Below are 9 films with (11-20) faces with their electron affinity and band gap. All values were calculated in ABINIT at the PBE level.

| crystal | crystal structure | film | electron affinity (eV) | band gap (eV) |
|---|---|---|---|---|
| KCaCO3F(11-20) | P-6m2 | 12.9 Å | 1.774 | 3.957 |
| Li4SeS(11-20) | R-3m | 10.4 Å | 2.150 | 3.129 |
| Zn3Se2S(11-20) | P3m1 | 6.0 Å | 3.743 | 2.063 |
| AlGaInP3(11-20) | P3m1 | 4.0 Å | 3.685 | 2.030 |
| AlP(11-20) | wurtzite | 7.8 Å | 3.928 | 1.940 |
| AlB2AsP2(11-20) | P3m1 | 3.5 Å | 4.116 | 1.442 |
| In2AsP(11-20) | P3m1 | 6.4 Å | 4.164 | 1.162 |
| Al2Ga3As3P2(11-20) | R3m | 8.0 Å | 4.086 | 1.149 |
| Al2Ga3P5(11-20) | R3m | 5.8 Å | 5.015 | 0.530 |

KCaCO3F(11-20) has the largest band gap, at 3.957 eV. Al2Ga3P5(11-20) has the smallest, at 0.530 eV. In crystals whose band gap is larger, the electron affinity is mostly smaller. Compare Zn3Se2S(11-20) with AlGaInP3(11-20): Zn3Se2S(11-20) has the larger band gap (2.063 eV against 2.030 eV) but the larger electron affinity (3.743 eV against 3.685 eV). Split by whether they contain phosphorus: 6 crystals do, with a mean band gap of 1.375 eV, and the rest average 3.050 eV.